Calculated band gap and effective hole mass for crystals of three elements

We calculated band gap and effective hole mass for 11 crystals of three elements with MS2, using VASP 6.6.1, and put the results in the table below. The geometries come from an earlier relaxation with PBE+D3(BJ). The mean atomic mass is fixed by the formula alone and isn't an output of the calculations.

| crystal | structure | mean atomic mass (u) | band gap (eV) | hole mass (mₑ) |
|---|---|---|---|---|
| As2Te2Se | R-3m | 96.80 | 0.30 | 0.113 |
| GeSn2Se6 | R-3 | 87.10 | 0.40 | 0.565 |
| Hf3Se5S | P31m | 106.93 | 0.50 | 0.440 |
| ZnPbSe2 | R3m | 107.63 | 0.77 | 0.420 |
| PtSnS4 | C2/m | 73.67 | 0.86 | 0.602 |
| Hf3SeS5 | P31m | 86.08 | 0.91 | 0.598 |
| WMoS4 | P-6m2 | 68.01 | 0.93 | 0.677 |
| ZrTiI8 | P2 | 115.43 | 1.28 | 0.586 |
| MgHgI4 | P2_1/m | 122.08 | 1.91 | 0.660 |
| YAlO3 | P3m1 | 32.78 | 3.15 | 1.314 |
| LuAlO3 | P3m1 | 49.99 | 3.32 | 1.259 |

Of all the crystals listed, YAlO3 comes out with the largest effective hole mass, 1.314 mₑ, while As2Te2Se has the smallest, 0.113 mₑ. There's a general trend here: the larger the effective hole mass, the larger the band gap, more or less. GeSn2Se6 and ZnPbSe2 don't follow the trend. The effective hole mass of GeSn2Se6 is 0.565 mₑ, that of ZnPbSe2 0.420 mₑ, yet GeSn2Se6 has the smaller band gap: 0.40 eV against 0.77 eV. Take the 5 crystals that contain selenium: mean effective hole mass 0.427 mₑ. The others: mean effective hole mass 0.850 mₑ.